We calculate the volume per atom, effective electron mass and effective hole mass of 11 crystals of four elements. We use AM05 and run the calculations in Quantum ESPRESSO 7.5. The table below shows the results. The formula fixes the mean atomic mass. The calculations do not produce it.

<table>
<tr><th>crystal</th><th>structure</th><th>volume per atom (Å³)</th><th>electron mass (mₑ)</th><th>mean atomic mass (u)</th><th>hole mass (mₑ)</th></tr>
<tr><td>Cs2TlBiCl6</td><td>Fm-3m</td><td>37.650</td><td>0.30</td><td>89.2</td><td>0.2</td></tr>
<tr><td>K2TlBiCl6</td><td>Fm-3m</td><td>36.750</td><td>0.29</td><td>70.4</td><td>0.2</td></tr>
<tr><td>MgBeCd2Te4</td><td>P3m1</td><td>31.417</td><td>0.12</td><td>96.1</td><td>0.3</td></tr>
<tr><td>ZnCdTeSe</td><td>Pmm2</td><td>28.303</td><td>0.07</td><td>96.1</td><td>0.1</td></tr>
<tr><td>MgZn2BeTe4</td><td>P3m1</td><td>27.991</td><td>0.14</td><td>84.3</td><td>0.3</td></tr>
<tr><td>LiYRhSb</td><td>F-43m</td><td>17.677</td><td>0.39</td><td>80.1</td><td>0.3</td></tr>
<tr><td>LiScRhSb</td><td>F-43m</td><td>16.077</td><td>0.50</td><td>69.1</td><td>0.4</td></tr>
<tr><td>La2YScO6</td><td>P3m1</td><td>14.043</td><td>1.59</td><td>50.8</td><td>4.0</td></tr>
<tr><td>La2YAlO6</td><td>P3m1</td><td>13.608</td><td>0.64</td><td>49.0</td><td>4.0</td></tr>
<tr><td>Sc2HfGeO7</td><td>Cm</td><td>13.510</td><td>1.56</td><td>41.2</td><td>3.1</td></tr>
<tr><td>Y2ScAlO6</td><td>P-6m2</td><td>12.595</td><td>0.88</td><td>34.6</td><td>1.4</td></tr>
</table>

Group the crystals. Those that contain oxygen (4 of them) average 3.1 mₑ in effective hole mass. The remaining ones average 0.3 mₑ. As a rule, a larger effective hole mass comes with a larger effective electron mass. The rule is a tendency, not a law. Cs2TlBiCl6 has an effective hole mass of 0.2 mₑ and an effective electron mass of 0.30 mₑ. MgBeCd2Te4 has a larger effective hole mass, 0.3 mₑ. Its effective electron mass, 0.12 mₑ, is nonetheless smaller. This pair goes against the trend.